The table below lists the density, formation energy and volume per atom of 15 crystals of space group Cm, all calculated with PET-OMAD-S in UPET.

```
crystal        density (g/cm³)  formation energy (eV/atom)  volume per atom (Å³)
GaAlN2                    4.74                      −1.050                  10.9
TaNbC2                   11.25                      −0.664                  11.0
Si7GeC6                   3.41                       0.418                  11.9
Y2AlBN4                   4.36                      −1.161                  12.9
Ga4PN3                    5.36                      −0.069                  13.6
TaNbW2As8                 9.97                      −0.336                  17.2
TaNbSb2                  10.36                      −0.128                  20.7
Al4Ga3InAs2P6             3.70                      −0.417                  21.5
Al4As3P                   3.39                      −0.463                  22.2
Ge2Pb2C                   8.22                       0.594                  23.1
Si2GeSn                   4.30                       0.079                  23.9
Al2GaInSb2P2              4.43                      −0.190                  25.5
Ga3InBi2SbP               6.40                      −0.026                  29.0
SiSnPb                    6.31                       0.228                  31.1
Sr4IBr7                   3.82                      −2.186                  37.6
```

I don't see any clear relation between the volume per atom and the formation energy in this table. The 3 crystals that contain nitrogen have a mean volume per atom of 12.5 Å³. The rest come to 22.9 Å³.

Bear in mind that some of these crystals exist only on paper, and calculations like these don't show which ones can be made.